### Ionisation energy, electron affinity and band gap of films with (001) faces that contain oxygen

Using GPAW with PW91, we computed the ionisation energy, electron affinity and band gap of 10 films with (001) faces that contain oxygen, and the table reports the results. The crystal structures had been relaxed with PBE before these calculations.

```
crystal        crystal structure    film  ionisation energy (eV)  electron affinity (eV)  band gap (eV)
SnO2(001)                   Pbcn  10.6 Å                   7.370                    6.87          0.500
Ag2CO3(001)               P2_1/m  15.0 Å                   6.142                    5.35          0.788
Ga2Ge2O7(001)               C2/c  13.9 Å                   7.416                    4.72          2.696
SiO2(001)               P4_2/mnm   6.7 Å                   6.988                    4.66          2.329
NbInO4(001)                 P2/c  10.4 Å                   6.808                    4.43          2.378
BaWO4(001)                I4_1/a  12.9 Å                   6.992                    2.53          4.463
HfO2(001)                 rutile   8.1 Å                   5.274                    2.12          3.155
MgO(001)               rock salt   4.3 Å                   5.325                    2.01          3.317
MgHf2O5(001)                Cmcm  10.5 Å                   5.546                    1.98          3.561
NaLuO2(001)             I4_1/amd   7.5 Å                   4.309                    1.58          2.725
```

Crystals with a larger band gap tend to have a smaller electron affinity, although the trend is not strict. Compared with NaLuO2(001), BaWO4(001) has a larger band gap (4.463 eV versus 2.725 eV) but an electron affinity that is larger (2.53 eV versus 1.58 eV), contrary to the general tendency.

Ga2Ge2O7(001) and NaLuO2(001) have nearly the same band gap, 2.696 eV and 2.725 eV, but clearly different electron affinities, 4.72 eV and 1.58 eV. The values of the band gap span a range between SnO2(001), at 0.500 eV, and BaWO4(001), at 4.463 eV.